Calculated electron affinity, band gap and ionisation energy of films with (001) faces

The electron affinity, band gap and ionisation energy of 9 films with (001) faces were calculated with PBE in VASP 6.6.1 and are tabulated below. Structures had previously been relaxed with r2SCAN.

| crystal | crystal structure | film | electron affinity (eV) | band gap (eV) | ionisation energy (eV) |
|---|---|---|---|---|---|
| ZrHfO4(001) | P-42_1m | 6.4 Å | 2.29 | 3.990 | 6.28 |
| ZrO2(001) | P2_1/c | 7.8 Å | 3.24 | 3.856 | 7.09 |
| HfO2(001) | Pbca | 10.1 Å | 3.50 | 3.732 | 7.24 |
| LuVO4(001) | I4_1/a | 5.5 Å | 4.43 | 2.971 | 7.40 |
| SiO2(001) | rutile | 6.7 Å | 4.29 | 2.490 | 6.78 |
| Sc2TaNbO8(001) | Immm | 10.3 Å | 4.94 | 2.025 | 6.96 |
| Si(001) | diamond | 5.4 Å, H-capped | 3.37 | 2.008 | 5.38 |
| InI(001) | Cmcm | 11.7 Å | 3.50 | 1.781 | 5.28 |
| YSc4N5(001) | I4/m | 9.1 Å | 3.18 | 0.167 | 3.35 |

YSc4N5(001) has the lowest ionisation energy (3.35 eV), and LuVO4(001) the highest (7.40 eV). A higher ionisation energy tends to go with a larger band gap. The tendency does not hold for LuVO4(001) and ZrHfO4(001): the ionisation energy of LuVO4(001) is higher (7.40 eV against 6.28 eV), while its band gap is smaller (2.971 eV against 3.990 eV). The ionisation energy of ZrO2(001) (7.09 eV) is close to that of Sc2TaNbO8(001) (6.96 eV), while the band gap is 3.856 eV and 2.025 eV respectively.